**Calculated change in volume per atom, substitution energy and distance to the site's neighbours of point defects in crystals that contain gallium**

Calculations with UPET at the PET-OMat-S level have now been completed for 9 point defects in crystals that contain gallium, and the table gives their change in volume per atom, substitution energy and distance to the site's neighbours.

| crystal | crystal structure | defect | change in volume (%) | substitution energy (eV) | mean distance to neighbours (Å) |
|---|---|---|---|---|---|
| Ga2O3 | R-3c | Zn-doped, cell of 40 atoms | 0.8 | 2.00 | 2.13 |
| AlGaO3 | C2/m | Pb-doped, cell of 30 atoms | 5.4 | 7.10 | 2.15 |
| Al4GaP5 | I-4 | Se-doped, cell of 30 atoms | 0.6 | -0.03 | 2.53 |
| GaSb | zinc blende | Ge-doped, cell of 32 atoms | 0.6 | 0.74 | 2.72 |
| AlGa2SbAs2 | P3m1 | Pb-doped, cell of 24 atoms | 3.1 | 1.34 | 2.83 |
| LiGaSe2 | Pna2_1 | I-doped, cell of 32 atoms | 2.6 | 0.77 | 2.85 |
| GaCuSe2 | I-42d | Pb-doped, cell of 32 atoms | 5.0 | 1.29 | 2.89 |
| Ta2GaC | P6_3/mmc | Ge-doped, cell of 32 atoms | -0.2 | 0.12 | 2.97 |
| Nb3Ga | Pm-3n | Pb-doped, cell of 32 atoms | 1.6 | 1.14 | 3.01 |

In general, the substitution energy is higher where the change in volume per atom is larger, with some exceptions. Against this trend, I-doped LiGaSe2 has a larger change in volume per atom than Zn-doped Ga2O3 (2.6 % and 0.8 %), but its substitution energy of 0.77 eV is lower than the 2.00 eV of Zn-doped Ga2O3. All defects considered here are neutral. Their energies refer to atoms exchanged with the pure elements.